Computed volume per atom and formation energy for crystals that contain titanium

The table collects PET-MAD-S 1.6 results from UPET for the volume per atom and formation energy of 19 crystals that contain titanium.

```json
[
  {"crystal": "Ti12GaIn2Sn", "structure": "P-6m2", "volume per atom (Å³)": 17.527, "formation energy (eV/atom)": -0.27},
  {"crystal": "Ti2Pt", "structure": "Immm", "volume per atom (Å³)": 16.590, "formation energy (eV/atom)": -0.32},
  {"crystal": "TiNbMo2", "structure": "Heusler", "volume per atom (Å³)": 16.500, "formation energy (eV/atom)": -0.09},
  {"crystal": "Ti3W4", "structure": "Fmmm", "volume per atom (Å³)": 16.293, "formation energy (eV/atom)": -0.04},
  {"crystal": "TiW3", "structure": "Ama2", "volume per atom (Å³)": 16.191, "formation energy (eV/atom)": 0.00},
  {"crystal": "TiGe2", "structure": "Cmcm", "volume per atom (Å³)": 15.943, "formation energy (eV/atom)": -0.41},
  {"crystal": "HfTi2WSi4", "structure": "Pm", "volume per atom (Å³)": 14.982, "formation energy (eV/atom)": -0.61},
  {"crystal": "TiSiGe", "structure": "P2/c", "volume per atom (Å³)": 14.820, "formation energy (eV/atom)": -0.45},
  {"crystal": "TiPdSi2", "structure": "Pmc2_1", "volume per atom (Å³)": 14.719, "formation energy (eV/atom)": -0.48},
  {"crystal": "TiIr4RuW2", "structure": "Pmm2", "volume per atom (Å³)": 14.697, "formation energy (eV/atom)": -0.42},
  {"crystal": "TiNbV2Si4", "structure": "Pmm2", "volume per atom (Å³)": 14.208, "formation energy (eV/atom)": -0.34},
  {"crystal": "Ti4Si3C", "structure": "Fmmm", "volume per atom (Å³)": 13.795, "formation energy (eV/atom)": -0.13},
  {"crystal": "Ti4CN", "structure": "I-4m2", "volume per atom (Å³)": 12.938, "formation energy (eV/atom)": -1.13},
  {"crystal": "Zr3HfTiN5", "structure": "Imm2", "volume per atom (Å³)": 11.581, "formation energy (eV/atom)": -1.94},
  {"crystal": "ZrTiN2", "structure": "C2/m", "volume per atom (Å³)": 10.889, "formation energy (eV/atom)": -1.93},
  {"crystal": "ZrTiNb2N4", "structure": "I-4m2", "volume per atom (Å³)": 10.855, "formation energy (eV/atom)": -1.53},
  {"crystal": "Ti2NbN3", "structure": "Immm", "volume per atom (Å³)": 9.927, "formation energy (eV/atom)": -1.72},
  {"crystal": "Ti2VC3", "structure": "Immm", "volume per atom (Å³)": 9.821, "formation energy (eV/atom)": -0.90},
  {"crystal": "TiV2N3", "structure": "I4/mmm", "volume per atom (Å³)": 8.977, "formation energy (eV/atom)": -1.46}
]
```

The formation energy ranges from −1.94 eV/atom for Zr3HfTiN5 to 0.00 eV/atom for TiW3. Crystals with a higher formation energy tend to have a larger volume per atom as well, although the trend is not strict.

Ti4Si3C departs from this trend: its formation energy is higher than that of HfTi2WSi4 (−0.13 eV/atom against −0.61 eV/atom), yet its volume per atom is smaller (13.795 Å³ against 14.982 Å³). The mean formation energy is −1.62 eV/atom among the 6 crystals that contain nitrogen and −0.34 eV/atom among the others.